# Values of density and volume per atom for crystals of four elements

Calculations with PET-OMat-S+D3(BJ) in UPET yield the density and volume per atom of the 8 crystals of four elements in the table. The column of mean atomic mass is derived from the formula rather than calculated.

```
crystal,structure,density (g/cm³),mean atomic mass (u),volume per atom (Å³)
Sc4Al2InN7,R3m,5.01,32,10.575
Zn3GaInO6,R3m,5.97,43,12.061
HfGa2MoO8,Cm,5.84,45,12.845
Zn2BeSe2S,Imm2,4.68,55,19.504
ScZn2CuS4,I-42m,3.82,46,19.947
Al2InAs2P,I-4m2,4.11,58,23.560
GaInAg2Se4,I-4,5.67,90,26.214
Cs2LiSbCl6,Fm-3m,3.52,61,28.684
```

Where the volume per atom is larger, the mean atomic mass is mostly higher too. A counterexample is ScZn2CuS4, whose volume per atom of 19.947 Å³ is larger than the 19.504 Å³ of Zn2BeSe2S, while its mean atomic mass, 46 u, is lower than the 55 u found for Zn2BeSe2S. In the table, the largest volume per atom belongs to Cs2LiSbCl6 (28.684 Å³) and the smallest volume per atom to Sc4Al2InN7 (10.575 Å³).